# Comparison of maximum zone-centre phonon frequency without LO shift and Poisson's ratio across crystals that contain arsenic

The table below lists the maximum zone-centre phonon frequency without LO shift and Poisson's ratio of 7 crystals that contain arsenic, as calculated with r2SCAN+D3(BJ)-ATM in the unnamed plane-wave code.

| crystal | max. phonon at Γ, no LO shift (cm⁻¹) | Poisson's ratio |
|---|---|---|
| GaIn3BiAs3 (Amm2) | 215.1 | 0.303 |
| In3AsP2 (Imm2) | 331.5 | 0.290 |
| Al3AsP2 (Imm2) | 442.4 | 0.262 |
| GaIn3SbAs3 (Amm2) | 219.7 | 0.284 |
| Al2SbAs (P3m1) | 380.4 | 0.259 |
| Al3Sb2As (P3m1) | 367.3 | 0.264 |
| Al3AsP2 (P3m1) | 448.6 | 0.262 |

The Poisson's ratio ranges from 0.259 for Al2SbAs to 0.303 for GaIn3BiAs3. As a rule, though not without exceptions, the Poisson's ratio is lower for those crystals whose maximum zone-centre phonon frequency without LO shift is higher. If Al3AsP2 (P3m1) is compared with Al2SbAs, the tendency is seen to be reversed. The maximum zone-centre phonon frequency without LO shift of Al3AsP2 (P3m1) (448.6 cm⁻¹) is higher than that of Al2SbAs (380.4 cm⁻¹), whereas its Poisson's ratio (0.262) is higher than that of Al2SbAs (0.259). Averaged over the 3 crystals that contain indium, the Poisson's ratio comes to 0.292, against 0.262 for the crystals that do not.